Survey of band gap and effective electron mass across crystals that contain lead

This table reports calculated band gap and effective electron mass for 9 crystals that contain lead. All values come from PBE calculations performed in VASP 6.6.1.

```
crystal             band gap (eV)  electron mass (mₑ)
GaPb3PO7 (P6_3mc)            2.57               0.599
HfAl2PbO6 (P4/mmm)           2.21               0.504
YTaPb2O6 (Pmm2)              2.12               0.407
SnPbBi2O6 (R-3)              1.72               0.630
Zn2HgPbTe4 (Cm)              0.95               0.406
Cu2PbO2 (I4_1/amd)           0.71               0.370
Mg2Pb3SeS4 (R3m)             0.61               0.301
SrSc2PbO6 (R32)              0.42               0.315
Mg2Pb3Se2S3 (R3m)            0.36               0.317
```

- With an effective electron mass of 0.630 mₑ, SnPbBi2O6 stands at the top of the set. Mg2Pb3SeS4 stands at the bottom, with 0.301 mₑ.
- Crystals with a larger band gap tend to have a larger effective electron mass as well, although the trend is not without exceptions.
- HfAl2PbO6 and SnPbBi2O6 go against this tendency. HfAl2PbO6 has the larger band gap of the two (2.21 eV against 1.72 eV). Yet its effective electron mass is smaller: 0.504 mₑ against 0.630 mₑ.
- Crystals that contain oxygen, 6 in number, show a mean effective electron mass of 0.471 mₑ, while the others show 0.341 mₑ.